For 12 point defects in crystals that contain niobium I computed distance to the site's neighbours and change in volume per atom at the r2SCAN level in the unnamed plane-wave code. The table gives the values.

```
crystal     crystal structure                      defect  mean distance to neighbours (Å)  change in volume (%)
NbAlO4                   Pbcn  Hg-doped, cell of 48 atoms                             2.19                   3.0
TiNb2N3                  Cmcm  Hf-doped, cell of 24 atoms                             2.22                   1.7
TaNb2WO8                 Cmm2                      25% Sb                             2.29                   3.3
TaNbC2                   C2/m                      25% Mo                             2.25                  -0.8
LiNbO3                    R3c  Sb-doped, cell of 40 atoms                             2.24                   4.7
NbCr2             cubic Laves  Mn-doped, cell of 24 atoms                             2.43                  -0.4
NbReSi                  P-62m  Al-doped, cell of 27 atoms                             2.47                   0.6
TiNb3N4                  Imm2                        5% C                             2.21                   0.3
TiNbAl2Ru4               R-3m  Mo-doped, cell of 32 atoms                             2.61                  -0.4
Nb5C2N3                    Cm  Ta-doped, cell of 30 atoms                             2.23                   0.0
Nb2Si3C5                 P3m1   B-doped, cell of 40 atoms                             2.08                   0.6
NbAl3                  I4/mmm                    6.67% In                             2.89                   2.0
```

Of all the crystals, Sb-doped LiNbO3 has the largest change in volume per atom, at 4.7 %, and TaNbC2 with 25% Mo has the smallest, at -0.8 %. Within this set, the distance to the site's neighbours does not follow the change in volume per atom in any recognizable manner. I separated the 3 crystals that contain oxygen from the rest. Their mean change in volume per atom is 3.7 %, that of the rest 0.4 %.